# Table of mean nearest-neighbour distance and surface energy for films with (100) faces

The table lists the mean nearest-neighbour distance and surface energy of 8 films with (100) faces, calculated with MACE-MPA-0 in MACE.

```
crystal,crystal structure,film,mean nearest-neighbour distance (Å),surface energy (J/m²)
LaIrSi3(100),I4mm,8.6 Å,2.5360,1.21
FeNi(100),C2/m,4.1 Å,2.4338,1.75
NiPtSiGe(100),Pmn2_1,7.1 Å,2.3636,1.35
IrO2(100),P4_2/mnm,9.1 Å,1.9676,1.73
Cu3Sn(100),Pmmn,6.4 Å,2.6403,0.79
Zr2TeSO2(100),P2_1,5.8 Å,2.2214,0.65
Pb5Te2Se3(100),C2/m,6.5 Å,2.9413,0.29
Ba2MgAs2(100),Cmc2_1,4.5 Å,2.8060,0.50
```

The mean nearest-neighbour distance ranges from 1.9676 Å for IrO2(100) to 2.9413 Å for Pb5Te2Se3(100). Crystals with a larger mean nearest-neighbour distance mostly have a lower surface energy. One exception is LaIrSi3(100). Its mean nearest-neighbour distance is larger than that of Zr2TeSO2(100), 2.5360 Å against 2.2214 Å, but its surface energy is higher, 1.21 J/m² against 0.65 J/m².